This table gives net spin moments per atom for 13 crystals that contain indium. The values are not measured. They were calculated with r2SCAN, using the unnamed code. All structures had first been relaxed with PBEsol. The properties were then calculated with another method. The mean atomic mass in the table is not a result of the calculations. It follows directly from the chemical formula.

| crystal | structure | net moment per atom (μB) | mean atomic mass (u) |
|---|---|---|---|
| Eu6ZnIn | P-6m2 | 5.7 | 136 |
| EuIn2Bi2 | P-3m1 | 1.4 | 160 |
| GdInPt4 | F-43m | 1.2 | 175 |
| Cr4InAuSe8 | F-43m | 0.9 | 82 |
| Cr4InAuTe8 | F-43m | 0.9 | 110 |
| InFe4AuSe8 | F-43m | 0.6 | 83 |
| V4InAuSe8 | F-43m | 0.6 | 82 |
| TiIn2 | P4/mmm | 0.3 | 93 |
| AlIn3Co2Ni2 | I4mm | 0.3 | 76 |
| AlInCoNi | I4/mmm | 0.2 | 65 |
| In2CuO4 | spinel | 0.1 | 51 |
| LuVIn | Fmm2 | 0.0 | 114 |
| InNi2SbO6 | R3 | 0.0 | 45 |

As a rule of thumb for this table, the larger the net spin moment per atom, the higher the mean atomic mass. Not every pair of crystals follows it. The tendency does not hold for Cr4InAuSe8 and LuVIn. For Cr4InAuSe8, the net spin moment per atom is 0.9 μB and the mean atomic mass is 82 u. For LuVIn, they are 0.0 μB and 114 u. So Cr4InAuSe8 has the larger net spin moment per atom but the lower mean atomic mass.

Some of these crystals exist only on paper. Calculations like these do not show which of them can be made.